This table gathers 11 crystals of space group I-4 and gives the band gap, formation energy, volume per atom and effective electron mass of each, as r2SCAN predicts them in VASP 6.6.1.

\begin{tabular}{lrrrr}
\hline
crystal & band gap (eV) & formation energy (eV/atom) & volume per atom (Å³) & electron mass (mₑ) \\
\hline
ZrHfNbVO8 & 0.84 & -3.31 & 10.75 & 1.43 \\
HfSi2SnO8 & 3.78 & -2.88 & 9.70 & 0.49 \\
NaInW2O8 & 2.64 & -2.20 & 11.96 & 0.87 \\
ZnAgPO4 & 2.13 & -1.81 & 13.54 & 0.45 \\
CsLiTeO4 & 3.69 & -1.62 & 20.45 & 0.72 \\
NaBeAgSnSe4 & 0.60 & -0.63 & 25.24 & 0.17 \\
AlInCu2Te4 & 0.96 & -0.40 & 28.83 & 0.11 \\
Mg2SiPbP4 & 1.11 & -0.37 & 23.48 & 0.36 \\
Ga4InSb4P & 0.52 & -0.25 & 27.95 & 0.03 \\
CdCuAgSiTe4 & 0.62 & -0.23 & 29.68 & 0.08 \\
InB4Sb4P & 0.88 & 0.29 & 19.13 & 0.36 \\
\hline
\end{tabular}

Between HfSi2SnO8, at 9.70 Å³, and CdCuAgSiTe4, at 29.68 Å³, lie the volumes per atom of all the other crystals. Sort the crystals by volume per atom, and their effective electron masses mostly run the other way. Compare NaInW2O8 with HfSi2SnO8. The volume per atom is larger for NaInW2O8, 11.96 Å³ against 9.70 Å³, and still the effective electron mass of NaInW2O8 is larger: 0.87 mₑ against 0.49 mₑ. Calculations like these say nothing about whether each crystal can be made, and some of the crystals are purely theoretical.